This update covers 10 point defects in crystals that contain zirconium, with the maximum gap near the Fermi level and defect formation energy of each calculated with PBE in Quantum ESPRESSO.

| crystal | crystal structure | defect | max. gap near the Fermi level (eV) | defect formation energy (eV) |
|---|---|---|---|---|
| Zr2SiGeO8 | I-4 | O vacancy (next to 1 Si), cell of 23 atoms | 2.0 | 5.6 |
| ZrHfGe2O8 | I-4 | O vacancy (site 1 of 2), cell of 23 atoms | 2.7 | 3.8 |
| ZrHfCd2O6 | R3 | O vacancy (4-fold site), cell of 29 atoms | 1.7 | 3.2 |
| Zr2HfTiO8 | I-4 | O vacancy (4-fold site), cell of 23 atoms | 2.4 | 5.5 |
| ZrO2 | rutile | O interstitial, cell of 25 atoms | 3.7 | 6.5 |
| ZrSO | P4/nmm | Zr vacancy, cell of 23 atoms | 1.4 | 10.0 |
| Li2ZrN2 | P-3m1 | Li vacancy, cell of 44 atoms | 1.8 | 2.2 |
| Ba2ZrSnO6 | Fm-3m | Ba vacancy, cell of 39 atoms | 3.7 | 8.4 |
| ZrSi5N8 | I-4 | Zr-on-Si antisite (site 2 of 2), cell of 28 atoms | 2.6 | -1.6 |
| Ba2ZrTiO6 | P4mm | H interstitial, cell of 31 atoms | 2.4 | 1.3 |

As far as this table goes, the maximum gap near the Fermi level and the defect formation energy look unrelated.

The defect energies are for neutral defects, with atoms exchanged with the pure elements.